Values of change in volume per atom, maximum gap near the Fermi level and substitution energy for 11 silver-doped crystals. They were calculated in the unnamed plane-wave code with PBE.

| crystal | crystal structure | defect | change in volume (%) | max. gap near the Fermi level (eV) | substitution energy (eV) |
|---|---|---|---|---|---|
| Si2GeO6 | C2 | Ag-doped, cell of 36 atoms | 3.17 | 3.1 | 8.3 |
| Si3SnO8 | Immm | Ag-doped, cell of 48 atoms | 3.12 | 2.5 | 9.4 |
| MgGeO3 | R-3 | Ag-doped, cell of 40 atoms | 2.20 | 2.1 | 6.7 |
| MgZnSe2 | R3m | Ag-doped, cell of 28 atoms | 1.04 | 1.4 | 2.0 |
| Zn2SiSnO6 | R3 | Ag-doped, cell of 40 atoms | 2.65 | 1.3 | 3.6 |
| MgZnO2 | P-4m2 | Ag-doped, cell of 32 atoms | 1.71 | 1.0 | 6.2 |
| Mg3Zn5O8 | Cm | Ag-doped, cell of 32 atoms | 1.84 | 1.0 | 3.9 |
| CdS | wurtzite | Ag-doped, cell of 36 atoms | -0.51 | 1.0 | 2.1 |
| MgZn5O6 | Cm | Ag-doped, cell of 36 atoms | 1.59 | 0.8 | 3.8 |
| Pb6Te2SeS3 | P2/m | Ag-doped, cell of 24 atoms | -1.41 | 0.5 | 1.3 |
| ZnHg2Te3 | C2 | Ag-doped, cell of 24 atoms | -3.44 | 0.4 | 0.5 |

The change in volume per atom follows the substitution energy in most cases. A higher substitution energy tends to mean a larger change in volume per atom. Compare Ag-doped MgZnO2 with Ag-doped Zn2SiSnO6. Ag-doped MgZnO2 has the higher substitution energy (6.2 eV against 3.6 eV), but its change in volume per atom is smaller (1.71 % against 2.65 %). The substitution energy of Ag-doped Si3SnO8 is 9.4 eV, the highest here. The substitution energy of Ag-doped ZnHg2Te3 is 0.5 eV, the lowest here. Neutral defects only. Atoms added or removed come from or go to the pure elements.